The following table holds calculated values. It gives the band gaps for 12 crystals of three elements. The calculations used HSE06 in the unnamed plane-wave code. The structures used here were not relaxed with the same method. Their relaxation had been done with PBEsol. Unlike the other columns, the mean atomic mass does not come from the calculations. It is read off the formula.

| crystal | mean atomic mass (u) | band gap (eV) |
|---|---|---|
| InCuO2 (R3m) | 52.59 | 0.000 |
| In2BiSb (P4mm) | 140.09 | 0.000 |
| AlCu2Ag (P4mm) | 65.49 | 0.000 |
| VCo3N (P4/mmm) | 48.35 | 0.000 |
| RuWO5 (P4/mmm) | 52.13 | 0.000 |
| InTlTe2 (I4/mcm) | 143.60 | 0.693 |
| HfGeN2 (R3m) | 69.78 | 1.066 |
| Sn3PbO8 (Cmmm) | 57.61 | 1.838 |
| AgGaS2 (I-42d) | 60.43 | 2.180 |
| Zn2SeS (P3m1) | 60.45 | 2.733 |
| GeTe2O6 (P2_1/c) | 47.09 | 5.080 |
| LuYO3 (R3c) | 62.37 | 6.042 |

Consider the 3 crystals that contain indium. Their band gap has a mean of 0.231 eV. The other crystals have a mean band gap of 2.104 eV. Knowing the mean atomic mass of a crystal here says little about its band gap.